**Calculated maximum zone-centre phonon frequency without LO shift, shear modulus and elastic constant C11 across crystals that contain aluminium**

Below are calculated maximum zone-centre phonon frequency without LO shift, shear modulus and elastic constant C11 for 8 crystals that contain aluminium. The calculations used SevenNet-l3i5 and ran in SevenNet.

| crystal | max. phonon at Γ, no LO shift (cm⁻¹) | shear modulus (GPa) | C11 (GPa) |
|---|---|---|---|
| Al2BSb2As (P3m1) | 380.4 | 16 | 65 |
| MgAlSi (P4/nmm) | 230.6 | 6 | 76 |
| Sc4AlGeC2 (P-6m2) | 552.3 | 57 | 173 |
| MgAl4CuO8 (F-43m) | 724.9 | 69 | 246 |
| LuScAlBiO6 (R3) | 652.7 | 65 | 269 |
| Al2CuAgO4 (P-6m2) | 728.7 | 56 | 277 |
| Al3Ga2N5 (R3m) | 795.1 | 103 | 359 |
| AlW6Si (Pm-3) | 350.1 | 78 | 376 |

As a rule, the shear modulus goes up with the elastic constant C11. It is a tendency, not a law. The tendency does not hold for Al2CuAgO4 and MgAl4CuO8. With 277 GPa against 246 GPa, Al2CuAgO4 has the higher elastic constant C11, but with 56 GPa against 69 GPa, its shear modulus is lower. At the top for shear modulus stands Al3Ga2N5, with 103 GPa. At the bottom stands MgAlSi, with 6 GPa.

Calculations like these cannot tell whether every one of these crystals can actually be made. Some exist only on paper.